A computational survey of volume per atom and lattice parameter c in crystals of space group C222 that contain oxygen

Using PET-OMat-S within UPET 0.3.1, we calculated the volume per atom and lattice parameter c of 11 crystals of space group C222 that contain oxygen. The results are collected in the table.

\begin{tabular}{lrr}
\hline
crystal & volume per atom (Å³) & c (Å) \\
\hline
TiSi2O6 & 16.014 & 5.8584 \\
ZrHf2TiO8 & 13.652 & 5.6056 \\
ZrTiMo2O8 & 13.329 & 5.5933 \\
Hf2NbMoO8 & 14.065 & 5.7025 \\
ScNb2GaO8 & 13.284 & 5.4999 \\
HfSi2O6 & 17.227 & 6.0148 \\
Hf2TiVO8 & 12.898 & 5.5323 \\
HfVMo2O8 & 13.066 & 5.5832 \\
Hf3TiO8 & 13.543 & 5.5933 \\
ZrSi2O6 & 17.426 & 6.0552 \\
HfNbGe2O8 & 12.732 & 5.4654 \\
\hline
\end{tabular}

Of all entries, ZrSi2O6 shows the largest lattice parameter c, 6.0552 Å, whereas the lattice parameter c of HfNbGe2O8, 5.4654 Å, is the smallest. With some exceptions, the crystals with a larger lattice parameter c also show a larger volume per atom. This tendency is not without exceptions. Although Hf2TiVO8 has the larger lattice parameter c (5.5323 Å against 5.4999 Å for ScNb2GaO8), its volume per atom of 12.898 Å³ is smaller than that of ScNb2GaO8, 13.284 Å³. For TiSi2O6 5.8584 Å, ZrSi2O6 6.0552 Å, HfSi2O6 6.0148 Å, the lattice parameter c follows no single direction across the steps down the group. For the 3 entries that contain silicon, the mean lattice parameter c amounts to 5.9761 Å, as against 5.5719 Å for the rest.